### Table of electron affinity, ionisation energy and band gap for single layers

Calculations with revPBE in Quantum ESPRESSO were carried out for 12 single layers, and the resulting electron affinity, ionisation energy and band gap are tabulated below. Structures relaxed beforehand with PBEsol were used.

| crystal | electron affinity (eV) | ionisation energy (eV) | band gap (eV) |
|---|---|---|---|
| CrBrO | 4.51 | 5.1 | 0.6 |
| HfSe2 | 4.79 | 5.4 | 0.6 |
| ZrHf2Ti2S10 | 5.39 | 6.0 | 0.6 |
| Cr2BrClO2 | 4.63 | 5.3 | 0.7 |
| Hf3Se5S | 4.81 | 5.5 | 0.7 |
| Hf3Se2S4 | 4.90 | 5.9 | 1.0 |
| Hf3SeS5 | 4.92 | 6.1 | 1.2 |
| HfS2 | 4.96 | 6.3 | 1.3 |
| ScCl3 | 4.08 | 8.1 | 4.0 |
| GaCl3 | 3.71 | 7.8 | 4.1 |
| LaCl3 | 3.49 | 8.2 | 4.7 |
| LuCl3 | 2.67 | 8.2 | 5.6 |

Crystals that contain chlorine, 5 in number, have a mean band gap of 3.8 eV. For the others the mean is 0.9 eV. Crystals with a higher ionisation energy tend to have a larger band gap as well. This does not hold for ZrHf2Ti2S10 and Cr2BrClO2. The ionisation energy of ZrHf2Ti2S10 is higher, 6.0 eV against 5.3 eV, while its band gap is smaller, 0.6 eV against 0.7 eV.